The maximum gap near the Fermi level and substitution energy given here for 6 point defects in crystals that contain tellurium are computed values. They come from rVV10 calculations carried out with Quantum ESPRESSO.

\begin{tabular}{lrrrr}
\hline
crystal & crystal structure & defect & max. gap near the Fermi level (eV) & substitution energy (eV) \\
\hline
WMo3Te8 & P-6m2 & Se-doped, cell of 36 atoms & 0.625 & -0.572 \\
As2Te3 & P-1 & Bi-doped, cell of 50 atoms & 0.346 & -0.414 \\
Sc2GeSb2Te7 & P3m1 & I-doped, cell of 36 atoms & 0.527 & -0.379 \\
Ge2Sb2Te5 & P-3m1 & Bi-doped, cell of 36 atoms & 0.230 & 0.220 \\
WMoTe4 & P-6m2 & As-doped, cell of 24 atoms & 0.318 & 0.452 \\
Sc2Ge2Te5 & P-3m1 & Sn-doped, cell of 36 atoms & 0.711 & 2.316 \\
\hline
\end{tabular}

Knowing the maximum gap near the Fermi level of a crystal in this table does not help predict its substitution energy. The maximum gap near the Fermi level of Sn-doped Sc2Ge2Te5 is the largest in this set, at 0.711 eV. At the other end, Bi-doped Ge2Sb2Te5 has a maximum gap near the Fermi level of 0.230 eV. Each defect is neutral. The energies are computed with the pure elements as the source and sink of exchanged atoms.